We calculated the elastic constant C44, elastic constant C12 and minimum optical phonon frequency of 16 crystals of two elements with MACE-MPA-0, using MACE. The table shows the results.

```
crystal   structure  C44 (GPa)  C12 (GPa)  min. optical phonon at Γ (cm⁻¹)
GaRu2      P6_3/mmc         24        264                              −84
Ta2Te5       I4/mmm          5         54                              −48
VMn3     Cu3Au type         85        140                               48
FePd           R-3m         54        121                              102
MgPb3    Cu3Au type         13         36                               42
PtSn2      fluorite         18         59                              109
NbNi4          I4/m        118        154                              157
TaFe3    Cu3Au type        100        170                              117
LaGe3    Cu3Au type         43         56                              −66
Al5Cu          R-3c         14         74                               49
Fe7W          Im-3m        123        172                              129
NbPt3      P6_3/mmc         80        208                               69
HfO2       fluorite         60         81                              233
Al5Co        P4/mmm         31         71                               70
AlN        wurtzite        101        133                              222
AgW4         I4/mmm         86        203                               76
```

The minimum optical phonon frequency of HfO2, 233 cm⁻¹, is the highest value in the table, and that of GaRu2, −84 cm⁻¹, is the lowest. As a tendency, the minimum optical phonon frequency increases with the elastic constant C44, so crystals with a higher elastic constant C44 mostly show a higher minimum optical phonon frequency. VMn3 goes against this tendency: its elastic constant C44 is higher than that of PtSn2 (85 GPa against 18 GPa), yet its minimum optical phonon frequency is lower (48 cm⁻¹ against 109 cm⁻¹). The tendency also fails for TaFe3 and HfO2. Although TaFe3 has the higher elastic constant C44, 100 GPa against 60 GPa for HfO2, its minimum optical phonon frequency of 117 cm⁻¹ is lower than that of HfO2, which is 233 cm⁻¹. The phonon frequencies are listed in the table, where imaginary frequencies are written as negative numbers. Any such value means the structure is not stable in this form.